The table below lists the mean nearest-neighbour distance, effective hole mass and effective electron mass of 8 crystals that contain tin, as calculated with LDA in Quantum ESPRESSO 7.5.

```
crystal       structure  mean nearest-neighbour distance (Å)  hole mass (mₑ)  electron mass (mₑ)
Ba2SnO4          I4/mmm                               2.2084             1.6                 0.4
Si3SnO8            Immm                               1.7911             1.3                 0.4
TaCoSn     half-Heusler                               2.5290             1.2                 1.2
Ge5SnN8            R-3m                               1.9297             0.8                 0.2
Zr2GeSnO8          Immm                               1.9581             1.6                 0.4
HfNiSn     half-Heusler                               2.5955             0.5                 0.5
SnSiO4           I4_1md                               1.7979             1.3                 0.3
HfPdSn     half-Heusler                               2.7014             0.5                 0.5
```

HfPdSn stands at the upper end of the range, with a mean nearest-neighbour distance of 2.7014 Å, and Si3SnO8 at the lower end, with 1.7911 Å. The effective electron mass and the mean nearest-neighbour distance rise together in most cases, though not in every pair of crystals. One departure concerns Si3SnO8 and Ge5SnN8. With an effective electron mass of 0.4 mₑ, Si3SnO8 exceeds Ge5SnN8 (0.2 mₑ), while its mean nearest-neighbour distance, at 1.7911 Å, is smaller than that of Ge5SnN8, at 1.9297 Å.